# Crystals that contain tellurium and their shear modulus, transverse speed of sound, density and volume per atom

We calculated the shear modulus, transverse speed of sound, density and volume per atom of 15 crystals that contain tellurium with r2SCAN, using VASP 6.6.1, and the results are listed below.

| crystal | shear modulus (GPa) | transverse speed of sound (km/s) | density (g/cm³) | volume per atom (Å³) |
|---|---|---|---|---|
| Mg2TeS (Cm) | 16.07 | 2.3 | 3.1 | 27.6 |
| Cs8TeSeS2 (C2/m) | 4.81 | 1.1 | 3.7 | 50.1 |
| Mg2CdTe2Se (P3m1) | 14.91 | 1.9 | 4.3 | 31.6 |
| Ga2TeSeS (Cc) | 21.02 | 2.1 | 4.6 | 27.5 |
| CaTeO4 (I4_1/a) | 41.41 | 2.9 | 4.9 | 13.2 |
| Cd4TeSeS2 (Amm2) | 15.51 | 1.7 | 5.2 | 28.6 |
| Ge4TeSe3 (Cmmm) | 47.35 | 2.8 | 5.8 | 23.2 |
| Ba2MnTeO6 (Fm-3m) | 69.21 | 3.2 | 6.6 | 13.9 |
| InTlTe2 (I4/mcm) | 13.06 | 1.4 | 7.0 | 34.1 |
| HgPb2TeS2 (P3m1) | 7.62 | 1.0 | 7.1 | 31.3 |
| Hg6TeS5 (P31m) | 14.05 | 1.4 | 7.5 | 27.6 |
| Pb4TeSe3 (Cmmm) | 28.38 | 1.9 | 8.0 | 30.8 |
| Ag2Te (P2_1/c) | 15.69 | 1.4 | 8.2 | 23.0 |
| PdTe (NiAs type) | 19.20 | 1.5 | 8.9 | 21.8 |
| IrSbTe (P2_13) | 88.89 | 2.9 | 10.9 | 22.3 |

If you compare pairs of crystals, the one with the higher shear modulus mostly also has the higher transverse speed of sound. Not every pair follows this. For Pb4TeSe3 the shear modulus is 28.38 GPa and the transverse speed of sound is 1.9 km/s. For Mg2TeS they are 16.07 GPa and 2.3 km/s. So the higher shear modulus here comes with the lower transverse speed of sound. Another exception is PdTe: it has a higher shear modulus than Mg2CdTe2Se (19.20 GPa versus 14.91 GPa), but its transverse speed of sound is lower (1.5 km/s versus 1.9 km/s). Among these crystals, Ba2MnTeO6 has the highest transverse speed of sound (3.2 km/s) and HgPb2TeS2 the lowest (1.0 km/s).